## Lanthanum-doped crystals and their distance to the site's neighbours and maximum gap near the Fermi level

This covers 10 lanthanum-doped crystals. For each one the table gives distance to the site's neighbours and maximum gap near the Fermi level, calculated with r2SCAN in VASP 6.6.1.

| crystal | crystal structure | defect | mean distance to neighbours (Å) | max. gap near the Fermi level (eV) |
|---|---|---|---|---|
| SrCd2As2 | P-3m1 | La-doped, cell of 30 atoms | 3.14 | 0.71 |
| MgZn2O3 | P3m1 | La-doped, cell of 36 atoms | 2.30 | 1.41 |
| MgZn3O4 | P3m1 | La-doped, cell of 32 atoms | 2.24 | 1.46 |
| BaSnS2 | P2_1/c | La-doped, cell of 32 atoms | 3.00 | 1.57 |
| MgZn2Te3 | P3m1 | La-doped, cell of 24 atoms | 3.07 | 1.59 |
| YSb | zinc blende | La-doped, cell of 32 atoms | 3.15 | 1.68 |
| TiO2 | I4_1/amd | La-doped, cell of 30 atoms | 2.31 | 2.26 |
| Ba2H3NO6 | P-62m | La-doped, cell of 24 atoms | 2.73 | 3.25 |
| Ba2TaGaO6 | Fm-3m | La-doped, cell of 40 atoms | 2.77 | 4.42 |
| ThSiO4 | I4_1/amd | La-doped, cell of 48 atoms | 2.48 | 5.61 |

I looked for a relation between distance to the site's neighbours and maximum gap near the Fermi level. In this table there isn't a clear one.